For each of 9 copper-doped crystals, the substitution energy, change in volume per atom and distance to the site's neighbours given in the table were obtained from MACE-MPA-0 calculations carried out with MACE 0.3.16.

| crystal | crystal structure | defect | substitution energy (eV) | change in volume (%) | mean distance to neighbours (Å) |
|---|---|---|---|---|---|
| BN | wurtzite | Cu-doped, cell of 48 atoms | 6.679 | 4.523 | 1.841 |
| LiFeP | P4/nmm | Cu-doped, cell of 24 atoms | 1.103 | 1.731 | 2.325 |
| CoNiSi4 | R-3m | Cu-doped, cell of 24 atoms | 2.036 | 1.355 | 2.416 |
| NiB | Cmcm | Cu-doped, cell of 24 atoms | 1.163 | 0.742 | 2.200 |
| Mn2Fe2Co | I4mm | Cu-doped, cell of 25 atoms | 0.622 | 0.430 | 2.506 |
| FeCoPd2 | Pmmm | Cu-doped, cell of 32 atoms | 0.005 | -0.142 | 2.703 |
| KZnF3 | cubic perovskite | Cu-doped, cell of 40 atoms | 2.478 | -0.260 | 2.064 |
| YZn | CsCl type | Cu-doped, cell of 32 atoms | 0.264 | -0.365 | 3.059 |
| AuSb2 | Pa-3 | Cu-doped, cell of 24 atoms | 0.488 | -1.460 | 2.709 |

Of all entries, Cu-doped YZn has the largest distance to the site's neighbours and Cu-doped BN the smallest distance to the site's neighbours, at 3.059 Å and 1.841 Å respectively. On the whole, a higher substitution energy is accompanied by a smaller distance to the site's neighbours. One departure from the trend concerns Cu-doped CoNiSi4 and Cu-doped LiFeP. With 2.036 eV against 1.103 eV, Cu-doped CoNiSi4 has the higher substitution energy, but its distance to the site's neighbours (2.416 Å) is larger than that of Cu-doped LiFeP (2.325 Å).